For 6 crystals of three elements I computed the density, volume per atom and electronic permittivity with PBE in VASP, and the results are collected in the table below. The mean atomic mass column comes straight from the chemical formula rather than from the calculations.

| crystal | structure | density (g/cm³) | volume per atom (Å³) | mean atomic mass (u) | electronic relative permittivity |
|---|---|---|---|---|---|
| ZnBe5O6 | P31m | 3.7 | 7.77 | 17.2 | 3.3 |
| CaCO3 | Ama2 | 2.6 | 12.85 | 20.0 | 2.7 |
| SiGeO4 | Pnc2 | 5.2 | 8.70 | 27.5 | 4.0 |
| SrHCl | P4/nmm | 3.4 | 19.96 | 41.4 | 3.5 |
| MgZn3S4 | P-43m | 3.5 | 20.89 | 43.6 | 5.4 |
| RbAuSe | Cmcm | 5.6 | 35.56 | 120.5 | 4.4 |

On the whole, a larger volume per atom goes along with a higher mean atomic mass in this set. The trend breaks for CaCO3 relative to SiGeO4, where a larger volume per atom (12.85 Å³ rather than 8.70 Å³) comes with a mean atomic mass that is lower, namely 20.0 u rather than 27.5 u. For the 3 crystals that contain oxygen, the mean volume per atom is 9.77 Å³. The rest of the table averages 25.47 Å³.